Crystals that contain silicon and their volume per atom and density

This table covers volume per atom and density for 12 crystals that contain silicon. The numbers come from calculations. They were run in VASP 6.6.1 with PBEsol. The atomic mass column needs no calculation. The formula fixes it. These calculations do not show whether every crystal here can be made. Some exist only on paper.

```
crystal        structure  volume per atom (Å³)  mean atomic mass (u)  density (g/cm³)
TaNbIr4Mo2Si4         Pm                14.318                   112           13.018
Fe2Ni2Pd5Si       P4/mmm                13.045                    79           10.046
Hf3SiO8             Amm2                10.476                    58            9.134
HfCoNiSi2           Cmme                13.081                    70            8.944
VNi2Pd3Si3          Amm2                12.942                    64            8.152
Cr3Mo3Si2            R32                12.832                    63            8.088
CoNiSi2Ge2           R3m                13.728                    53            6.432
CaCd3Si           P4/nmm                22.604                    81            5.957
HfTi7Si8            Fmmm                14.507                    46            5.282
SiGe                C2/c                21.282                    50            3.929
Si5Sn               C2/m                22.137                    43            3.240
Si2SnCO8           P-4m2                17.253                    26            2.526
```

A higher density mostly goes with a smaller volume per atom. The link is not strict. TaNbIr4Mo2Si4 and Cr3Mo3Si2 break this trend. TaNbIr4Mo2Si4 has the higher density of the two, 13.018 g/cm³ against 8.088 g/cm³. Yet its volume per atom is larger: 14.318 Å³ against 12.832 Å³.

Density depends on two things: mean atomic mass and volume per atom. TaNbIr4Mo2Si4 loses on volume, since its volume per atom is larger. It wins on mass, at 112 u against 63 u for Cr3Mo3Si2. The mass wins, so TaNbIr4Mo2Si4 is denser. The mean volume per atom is 12.688 Å³ for the 3 crystals that contain hafnium. It is 16.682 Å³ for the remaining ones. The top value of the volume per atom belongs to CaCd3Si: 22.604 Å³. The bottom value belongs to Hf3SiO8: 10.476 Å³.